# Crystals of space group C222_1: density and mean nearest-neighbour distance

The table below lists the density and mean nearest-neighbour distance of 11 crystals of space group C222_1, as calculated with MACE-MPA-0 in MACE 0.3.16. It should be kept in mind that the mean atomic mass follows from the formula alone and is not a computed result.

```
crystal    mean atomic mass (u)  density (g/cm³)  mean nearest-neighbour distance (Å)
Na2ZnSiO4                  25.4            3.166                               1.8579
Na2CdSiO4                  31.3            3.513                               1.8871
Li2CdSiO4                  27.3            3.697                               1.8075
Na2HgSiO4                  42.3            4.654                               1.8890
Si3GeSnC5                  33.6            4.668                               1.9455
SiGe2                      57.8            4.689                               2.4544
SrMnO3                     38.1            5.152                               2.0360
GaIn2As3                   87.4            5.238                               2.5695
Si2Ge3Pb                   80.2            5.421                               2.4728
GeSn3C2                    75.5            6.243                               2.2942
La3TaO7                    64.5            6.918                               2.1719
```

Of the crystals in the table, La3TaO7 has the highest density, at 6.918 g/cm³, and Na2ZnSiO4 the lowest, at 3.166 g/cm³. A higher density is generally accompanied by a higher mean atomic mass in this table. The tendency does not hold in every case. Compare La3TaO7 and GaIn2As3: the former has the higher density (6.918 g/cm³ against 5.238 g/cm³), but its mean atomic mass is lower (64.5 u against 87.4 u). The lower density of GaIn2As3 compared with La3TaO7, despite its heavier atoms, is explained entirely by the space the atoms occupy. For GaIn2As3 the volume per atom is 27.692 Å³, and for La3TaO7 it is 15.486 Å³. Consider the series Na2ZnSiO4 3.166 g/cm³, Na2CdSiO4 3.513 g/cm³, Na2HgSiO4 4.654 g/cm³. Only one element is exchanged, moving down a group, and the density increases with every step. A comparison of SrMnO3 and GaIn2As3 is instructive. Their densities nearly coincide, at 5.152 g/cm³ and 5.238 g/cm³, while their mean atomic masses are 38.1 u and 87.4 u. For the 7 crystals that contain silicon, the mean density amounts to 4.258 g/cm³, compared with 5.888 g/cm³ for the remainder of the table.